Table of mean nearest-neighbour distance, bulk modulus and formation energy for crystals of four elements

This table gives mean nearest-neighbour distance, bulk modulus and formation energy for 14 crystals of four elements. None of these values are measured. They come from PET-OMAD-S+D3(BJ) calculations carried out in UPET.

```
crystal      structure  mean nearest-neighbour distance (Å)  bulk modulus (GPa)  formation energy (eV/atom)
AlIn3Sb2As2       Fmm2                                2.569                53.6                     -0.0728
Al3SbAsP          Imm2                                2.440                70.6                     -0.2645
AlGaInP3          Imm2                                2.376                80.3                     -0.3317
ScGa2In3N6        C2/m                                2.172               207.5                     -0.3926
GaInBN3             Cm                                1.733               201.9                     -0.4581
Zn2SiSnN4           Pc                                1.849               175.8                     -0.5628
WMoTe2S2            Cm                                2.494                88.9                     -0.5674
YBi2SbS6            Cm                                2.650                43.3                     -0.8974
MgZnCd2S4           Cm                                2.382                66.2                     -0.9073
Y2GaInN4         P-42m                                2.071               133.8                     -0.9107
W3MoSe2S6           Cm                                2.405                80.4                     -0.9329
ZrHfSi2Se2        Imma                                2.635               126.5                     -1.2185
YSc2InN4          Cmmm                                2.282               193.9                     -1.5427
YSc3InN5            Cm                                2.208               191.6                     -1.6933
```

Crystals with a larger mean nearest-neighbour distance mostly have a lower bulk modulus, though this is a tendency and not a strict rule. The trend does not hold for ZrHfSi2Se2 and MgZnCd2S4. The mean nearest-neighbour distance is 2.635 Å for ZrHfSi2Se2 and 2.382 Å for MgZnCd2S4, while the bulk modulus is 126.5 GPa and 66.2 GPa respectively, so the bulk modulus of ZrHfSi2Se2 is higher. Compare YBi2SbS6 and ZrHfSi2Se2. Their mean nearest-neighbour distances are almost equal, 2.650 Å and 2.635 Å, while the bulk modulus is 43.3 GPa for YBi2SbS6 and 126.5 GPa for ZrHfSi2Se2.